Calculations with vdW-DF-C09 in SIESTA were carried out for 11 crystals of space group I4/mmm, and the resulting formation energy and volume per atom are tabulated below. Unlike the other columns, the mean atomic mass is obtained from the formula alone and was not calculated.

| crystal | mean atomic mass (u) | formation energy (eV/atom) | volume per atom (Å³) |
|---|---|---|---|
| PdPb2 | 173.61 | -0.1417 | 23.9 |
| Sn5Te4S | 113.60 | -0.3754 | 30.6 |
| Cd5Te4S | 110.45 | -0.3105 | 26.1 |
| LaCo2Ge2 | 80.41 | -0.5903 | 16.7 |
| W2S5O | 68.00 | -0.4852 | 22.9 |
| Mg5Te4S | 66.40 | -1.0123 | 24.7 |
| HgGe4S5 | 65.14 | -0.5534 | 19.9 |
| CdGe4S5 | 56.32 | -0.5973 | 19.8 |
| SrCo2P2 | 53.49 | -0.9200 | 15.9 |
| MoSi2 | 50.71 | -0.5393 | 13.5 |
| Ba2Sc2CuO6 | 47.65 | -2.7260 | 14.5 |

At one end of the range lies Sn5Te4S, whose volume per atom of 30.6 Å³ is the largest in the table. At the other end lies MoSi2, with 13.5 Å³. Crystals with a higher mean atomic mass are generally found to have a larger volume per atom as well, although the trend is not followed in every case. An exception to this is found in PdPb2 and Cd5Te4S. The mean atomic mass of PdPb2 is higher (173.61 u against 110.45 u), yet its volume per atom is smaller, at 23.9 Å³ compared with 26.1 Å³. If the crystals that contain tellurium are taken separately, 3 in number, their mean volume per atom is found to be 27.1 Å³, compared with 18.4 Å³ for the remainder.